# Crystals of space group R-3 and their band gaps

For 11 crystals of space group R-3, the band gaps were calculated with HSE06. The calculations were run in VASP 6.6.1, and the results are collected in the table below. The crystal structures had been relaxed with rev-vdW-DF2 before these calculations. Unlike the other columns, the mean atomic mass comes from the formula alone.

| crystal | band gap (eV) | mean atomic mass (u) |
|---|---|---|
| FePTe3 | 0.0 | 93.92 |
| TiW2Se6 | 0.0 | 98.82 |
| GaPSe3 | 0.0 | 67.52 |
| TiNb2Se6 | 0.0 | 78.61 |
| MnGeO3 | 1.0 | 35.11 |
| FeBr3 | 2.0 | 73.89 |
| CdPSe3 | 2.1 | 76.06 |
| MnPSe3 | 2.1 | 64.56 |
| CrBr3 | 2.9 | 72.93 |
| GeSiO3 | 3.8 | 29.74 |
| LiCoPO4 | 4.6 | 22.98 |

The mean band gap is 3.1 eV for the 3 crystals that contain oxygen. It is 1.1 eV for all other crystals in the table. The mean atomic mass and the band gap tend to move in opposite directions. The tendency does not hold for CdPSe3 and GaPSe3: CdPSe3 has the higher mean atomic mass, 76.06 u against 67.52 u, but a larger band gap, 2.1 eV against 0.0 eV.